Crystals that contain barium: calculated longitudinal speed of sound, elastic constant C13 and transverse speed of sound

I ran PBEsol calculations in the unnamed plane-wave code for 10 crystals that contain barium, and the table below gives the longitudinal speed of sound, elastic constant C13 and transverse speed of sound that came out of them. I included the mean atomic mass, though it comes from the formula alone and not from the calculations.

```
crystal,structure,longitudinal speed of sound (km/s),C13 (GPa),mean atomic mass (u),transverse speed of sound (km/s)
Ba2TiFeO6,P4/mmm,6.861,106.1,47.44,4.1
Ba2ZrHfO6,P4/mmm,6.415,82.6,64.04,3.7
Ba2VInO6,P4/mmm,6.131,82.6,53.64,3.5
BaHf2PbO6,P4/mmm,5.668,87.0,79.75,3.2
BaAuSi2Ge,I4mm,4.327,47.2,92.62,2.5
Ba2Mn2As2O,P6_3/mmc,4.141,29.9,78.63,2.4
BaNa2SiS4,I-42m,4.096,21.7,42.45,1.9
BaGa3Pt,I4mm,3.665,61.5,108.32,1.9
BaAs,P-6m2,3.372,15.2,106.13,1.8
BaPbO2,R-3m,3.170,38.6,94.13,1.5
```

Of all the crystals in the table, Ba2TiFeO6 has the highest elastic constant C13, at 106.1 GPa, while BaAs has the lowest, at 15.2 GPa. The elastic constant C13 and the transverse speed of sound broadly go together here, so that a higher elastic constant C13 usually comes with a higher transverse speed of sound. An example that does not follow the pattern is BaPbO2, whose elastic constant C13 of 38.6 GPa exceeds the 21.7 GPa of BaNa2SiS4, while the transverse speed of sound of BaPbO2 (1.5 km/s) is lower than that of BaNa2SiS4 (1.9 km/s). The 6 crystals that contain oxygen have a mean elastic constant C13 of 71.1 GPa, while the others average 36.4 GPa.